This section reports calculated formation energy, volume per atom and density of states near the Fermi level for 11 crystals that contain sulfur. All values were obtained with PBE+D3(BJ) as implemented in VASP.

```
crystal	structure	formation energy (eV/atom)	volume per atom (Å³)	DOS within 0.2 eV of the Fermi level (states/eV per atom)
Nb2SeS3	Pm	-1.0875	19.19	0.827
NbCoS4	P-6m2	-0.7240	17.11	0.759
LaVS4	P2/m	-1.2407	19.41	0.670
NbVS4	Pm	-1.0634	17.47	0.608
NbPtSe2S2	P3m1	-0.6767	20.22	0.504
TaWSe2S2	Pm	-0.8389	19.39	0.458
LuS	rock salt	-2.0715	18.80	0.411
Ga2SeS2	P-3m1	-0.4351	22.43	0.387
ZrSnSe2S2	Cm	-0.9068	23.88	0.187
ZrSnSe2S2	Pm	-0.9128	24.04	0.170
Ge2SeS3	P3m1	-0.2815	19.88	0.148
```

At the two ends of the range in density of states near the Fermi level are Ge2SeS3, with 0.148 states/eV per atom, and Nb2SeS3, with 0.827 states/eV per atom. Crystals with a higher density of states near the Fermi level tend to have a smaller volume per atom, although the relation is not strict.

One departure from the trend concerns LaVS4 and LuS. With a density of states near the Fermi level of 0.670 states/eV per atom, LaVS4 lies above LuS at 0.411 states/eV per atom, but its volume per atom, 19.41 Å³, is larger than that of LuS, 18.80 Å³. Averaged over the 4 crystals that contain niobium, the density of states near the Fermi level is 0.674 states/eV per atom. For the others, the average is 0.347 states/eV per atom.